# Formation energy, minimum optical phonon frequency, bulk modulus and shear modulus of crystals that contain tungsten

The formation energy, minimum optical phonon frequency, bulk modulus and shear modulus reported here for 7 crystals that contain tungsten are calculated values. I obtained them with MACE-MPA-0, as implemented in MACE, and list them in the table.

```json
[
  {"crystal": "NbW3C4", "structure": "P4/mmm", "formation energy (eV/atom)": 0.04, "min. optical phonon at Γ (cm⁻¹)": -92, "bulk modulus (GPa)": 306.67, "shear modulus (GPa)": 47.8},
  {"crystal": "TaNbRu3W", "structure": "P4mm", "formation energy (eV/atom)": -0.13, "min. optical phonon at Γ (cm⁻¹)": 51, "bulk modulus (GPa)": 204.55, "shear modulus (GPa)": 71.8},
  {"crystal": "AgIrW2", "structure": "Pmm2", "formation energy (eV/atom)": 0.28, "min. optical phonon at Γ (cm⁻¹)": 52, "bulk modulus (GPa)": 275.55, "shear modulus (GPa)": 82.7},
  {"crystal": "VCr2WN4", "structure": "P3m1", "formation energy (eV/atom)": -0.56, "min. optical phonon at Γ (cm⁻¹)": 53, "bulk modulus (GPa)": 270.17, "shear modulus (GPa)": 117.5},
  {"crystal": "WMo7", "structure": "P2/m", "formation energy (eV/atom)": 0.00, "min. optical phonon at Γ (cm⁻¹)": 103, "bulk modulus (GPa)": 317.45, "shear modulus (GPa)": 116.2},
  {"crystal": "TiW4", "structure": "C2/m", "formation energy (eV/atom)": -0.08, "min. optical phonon at Γ (cm⁻¹)": 127, "bulk modulus (GPa)": 296.36, "shear modulus (GPa)": 117.1},
  {"crystal": "VWSi4", "structure": "C2/m", "formation energy (eV/atom)": -0.39, "min. optical phonon at Γ (cm⁻¹)": 164, "bulk modulus (GPa)": 239.27, "shear modulus (GPa)": 151.1}
]
```

The calculated formation energy is lowest for VCr2WN4, with −0.56 eV/atom, and highest for AgIrW2, with 0.28 eV/atom. I observe a general tendency for the formation energy to be lower in crystals whose shear modulus is higher, with some exceptions. I find a departure from this tendency in WMo7 and TaNbRu3W. The shear modulus is 116.2 GPa for WMo7 and 71.8 GPa for TaNbRu3W, so it is higher for WMo7, yet the formation energy of WMo7, 0.00 eV/atom, is higher than the −0.13 eV/atom of TaNbRu3W. I find a clear difference in formation energy between VCr2WN4 and WMo7, −0.56 eV/atom against 0.00 eV/atom, even though their shear moduli are close at 117.5 GPa and 116.2 GPa.

Some of the phonon frequencies in the table are negative. These denote imaginary frequencies, and they show that the corresponding structure is not stable in this form.